For 9 point defects in crystals that contain aluminium, the change in volume per atom, distance to the site's neighbours and density of states near the Fermi level given in the table were obtained from r2SCAN+D3(BJ) calculations performed with the unnamed plane-wave code.

```
crystal   crystal structure                      defect  change in volume (%)  mean distance to neighbours (Å)  DOS within 0.4 eV of the Fermi level (states/eV per atom)
ScAl2           cubic Laves                    12.5% Hf                 −0.73                            3.127                                                        0.5
Al3Ru2               I4/mmm  In-doped, cell of 45 atoms                  1.18                            2.811                                                        0.3
ScAl3            Cu3Au type                    6.25% Ti                 −0.62                            2.831                                                        0.3
TiNbAl6                C2/m  In-doped, cell of 24 atoms                  1.70                            2.859                                                        0.3
AlP               NiAs type  Ge-doped, cell of 48 atoms                  0.76                            2.579                                                        0.2
La3AlO                Pm-3m   N-doped, cell of 40 atoms                  0.48                            2.489                                                        0.6
AlMoB                  Cmcm                       25% W                 −0.04                            2.345                                                        0.2
ThAl2Au2             P4/nmm  Ag-doped, cell of 30 atoms                  0.17                            2.565                                                        0.4
LaAl3Ag                I4mm  Sn-doped, cell of 45 atoms                  0.80                            2.776                                                        0.3
```

Comparing the density of states near the Fermi level with the distance to the site's neighbours, we find no clear trend in this table. The distance to the site's neighbours ranges from 2.345 Å for AlMoB with 25% W to 3.127 Å for ScAl2 with 12.5% Hf.